**Minimum optical phonon frequency, effective electron mass, mean nearest-neighbour distance and maximum zone-centre phonon frequency without LO shift for crystals that contain tin**

For 7 crystals that contain tin, I calculated the minimum optical phonon frequency, effective electron mass, mean nearest-neighbour distance and maximum zone-centre phonon frequency without LO shift with LDA, using CP2K. The values are collected below.

| crystal | min. optical phonon at Γ (cm⁻¹) | electron mass (mₑ) | mean nearest-neighbour distance (Å) | max. phonon at Γ, no LO shift (cm⁻¹) |
|---|---|---|---|---|
| Sn2CO6 (C2) | 90.9 | 0.350 | 1.620 | 1059.54 |
| ZrTiSn2O6 (P4mm) | -78.1 | 0.871 | 2.014 | 845.01 |
| MgSnO2 (P4mm) | 202.3 | 0.461 | 2.039 | 610.06 |
| ZnSnO2 (I4mm) | 156.8 | 0.239 | 2.073 | 541.45 |
| Sn3SeS5 (P3m1) | 26.3 | 0.311 | 2.576 | 347.92 |
| CsSnAs (P6_3mc) | 37.1 | 0.418 | 2.958 | 213.01 |
| Cs2HgSnTe4 (I-42m) | 26.0 | 0.281 | 3.013 | 184.02 |

Sorting the crystals by mean nearest-neighbour distance gives exactly the reverse of the order by maximum zone-centre phonon frequency without LO shift, with no exceptions. The largest mean nearest-neighbour distance in the table belongs to Cs2HgSnTe4 (3.013 Å), and the smallest to Sn2CO6 (1.620 Å). The negative frequencies in this table are imaginary frequencies written in the usual way, and they show that the structure is unstable in this particular form.